## Table of computed c-axis product of resistivity and mean free path and volume per atom for crystals that contain gallium

Listed below are 9 crystals that contain gallium together with their c-axis product of resistivity and mean free path and volume per atom. These quantities were computed with PBE, and the calculations were run in VASP.

```
crystal  structure  c-axis product of resistivity and mean free path (×10⁻¹⁶ Ω m²)  volume per atom (Å³)
Ga2BiAs        R3m                                                         225.920                  28.5
SrGa2       P6/mmm                                                          34.048                  26.3
LaGa2       P6/mmm                                                          21.332                  24.1
YGa2        P6/mmm                                                          17.948                  21.2
Ti2Ga     P6_3/mmc                                                           6.266                  16.2
NbGa3       I4/mmm                                                          35.174                  16.1
Ga3AsN2       P3m1                                                          90.242                  15.3
Li3Ga2        R-3m                                                          18.521                  15.2
Ga3CoCu       P3m1                                                          25.873                  14.6
```

Among the crystals in the table, Ga2BiAs has the largest c-axis product of resistivity and mean free path, at 225.920 ×10⁻¹⁶ Ω m², and Ti2Ga has the smallest c-axis product of resistivity and mean free path, at 6.266 ×10⁻¹⁶ Ω m². No evident connection between the volume per atom and the c-axis product of resistivity and mean free path can be discerned in these data.

The volumes given by PBE are typically a little too large, and the resulting densities accordingly a little too low.